Using the unnamed code and the rVV10 method, we computed the minimum direct gap, mean nearest-neighbour distance and effective hole mass for 7 crystals of space group P3m1, and the table gathers them in one place.

```
crystal	minimum direct gap (eV)	mean nearest-neighbour distance (Å)	hole mass (mₑ)
Si7GeC8	3.47	1.907	0.62
Pb3I5Br	1.95	3.236	0.82
Mo2TeSeS2	1.07	2.521	0.95
PTeI	0.77	2.847	0.35
SiGe	0.52	2.417	0.09
InGeBi3Se7	0.39	2.877	0.38
GeBi3SbTe7	0.32	3.106	0.09
```

The minimum direct gap ranges from 0.32 eV for GeBi3SbTe7 up to 3.47 eV for Si7GeC8. The minimum direct gap and the effective hole mass are broadly linked, in that crystals with a larger minimum direct gap mostly show a larger effective hole mass. Compare Si7GeC8 and Mo2TeSeS2: the minimum direct gap is larger for Si7GeC8 (3.47 eV, against 1.07 eV), while the effective hole mass is smaller (0.62 mₑ, against 0.95 mₑ).